None of the numbers below were measured. The ionisation energy, minimum direct gap and electron affinity of these 13 films that contain sulfur were calculated with PBEsol in GPAW. Before these calculations, the structures had been relaxed with PBE.

| crystal | crystal structure | film | ionisation energy (eV) | minimum direct gap (eV) | electron affinity (eV) |
|---|---|---|---|---|---|
| MgS(001) | rock salt | 7.8 Å | 5.6 | 3.09 | 2.91 |
| Cd3SeS2(11-20) | P3m1 | 6.4 Å | 5.9 | 1.66 | 4.21 |
| Ba2S3(110) | I4_1md | 4.3 Å | 4.3 | 1.72 | 2.63 |
| Mg3TeSeS(11-20) | P3m1 | 4.3 Å | 6.3 | 3.26 | 3.15 |
| CdHgS2(11-20) | R3m | 10.5 Å | 5.8 | 0.94 | 4.85 |
| PtS(101) | P4_2/mmc | 12.2 Å | 5.4 | 0.34 | 5.11 |
| In2SeS(100) | Pmn2_1 | 8.2 Å | 5.7 | 1.26 | 4.46 |
| Ti2SO3(100) | – | 9 Å, S at the surface | 6.3 | 0.17 | 6.13 |
| TiSnS4(110) | Imma | 10.2 Å | 6.3 | 0.82 | 5.48 |
| ZnS(10-10) | wurtzite | 10.0 Å | 6.0 | 2.14 | 3.90 |
| PbS(110) | rock salt | 4.2 Å | 4.9 | 1.91 | 3.15 |
| Pb3SeS2(100) | C2/m | 12.9 Å | 4.5 | 0.95 | 3.53 |
| Cd3Hg3Te2S4(11-20) | – | 7 Å, S at the surface | 5.6 | 0.60 | 5.04 |

Look down the table and a trend appears: crystals whose minimum direct gap is larger usually have an electron affinity that is smaller. Compare Mg3TeSeS(11-20) with Ba2S3(110). Mg3TeSeS(11-20) has a larger minimum direct gap, 3.26 eV against 1.72 eV, and still its electron affinity, at 3.15 eV, is larger than that of Ba2S3(110), at 2.63 eV. No crystal in the table exceeds the minimum direct gap of Mg3TeSeS(11-20), at 3.26 eV, and none falls below that of Ti2SO3(100), at 0.17 eV.